Calculated distance to the site's neighbours and change in volume per atom for 9 point defects in crystals that contain copper (PBEsol, the unnamed code).

| crystal | crystal structure | defect | mean distance to neighbours (Å) | change in volume (%) |
|---|---|---|---|---|
| CeCu2SiGe | I4mm | 25% Ni | 2.3416 | -1.45 |
| GaCuS2 | I-42d | 25% Hg | 2.4888 | 3.30 |
| InCuO2 | R-3m | Sn-doped, cell of 28 atoms | 2.1181 | 0.94 |
| TlCu2Te2 | I4/mmm | 25% Ni | 2.6266 | -2.34 |
| Cu3PSe4 | Pmn2_1 | Cd-doped, cell of 32 atoms | 2.6322 | 2.85 |
| CoCu4 | C2/m | 12.5% Ni | 2.4946 | -0.90 |
| Cu2ZnSnS4 | I-4 | Ta-doped, cell of 32 atoms | 2.3245 | -0.49 |
| GaCuTe2 | I-42d | 10% Ge | 2.7419 | 0.74 |
| ZnCuS2 | P3m1 | 12.5% P, +2% biaxial strain in the (0001) plane | 2.3131 | -0.32 |

The distance to the site's neighbours does not follow the change in volume per atom in any obvious way across these crystals. Range of change in volume per atom: from -2.34 % for TlCu2Te2 with 25% Ni up to 3.30 % for GaCuS2 with 25% Hg.